# A computational survey of volume per atom and minimum optical phonon frequency in crystals that contain niobium

Using VASP 6.6.1 at the rev-vdW-DF2 level, I obtained the volume per atom and minimum optical phonon frequency for 9 crystals that contain niobium, as tabulated below.

| crystal | structure | volume per atom (Å³) | min. optical phonon at Γ (cm⁻¹) |
|---|---|---|---|
| Nb2C | CdI2 type | 14.00 | 153 |
| TaNbSi4 | P4/mmm | 14.73 | 152 |
| Nb3Cu | Cmmm | 16.60 | 87 |
| NbPtSe2S2 | P3m1 | 20.46 | 32 |
| NbWTe4 | P-6m2 | 25.99 | 25 |
| NbWSe2S2 | P3m1 | 19.96 | 24 |
| NbSiC2 | R3m | 12.72 | −65 |
| NbPb2BiO6 | Pmm2 | 16.98 | −129 |
| NbBO4 | Cmmm | 9.52 | −637 |

At the upper end of the minimum optical phonon frequency values lies Nb2C with 153 cm⁻¹. At the lower end lies NbBO4 with −637 cm⁻¹. In these data, knowing the volume per atom of a crystal says little about its minimum optical phonon frequency. In the phonon frequencies I list in this table, a negative value stands for an imaginary frequency, which indicates that the structure is not stable in this form.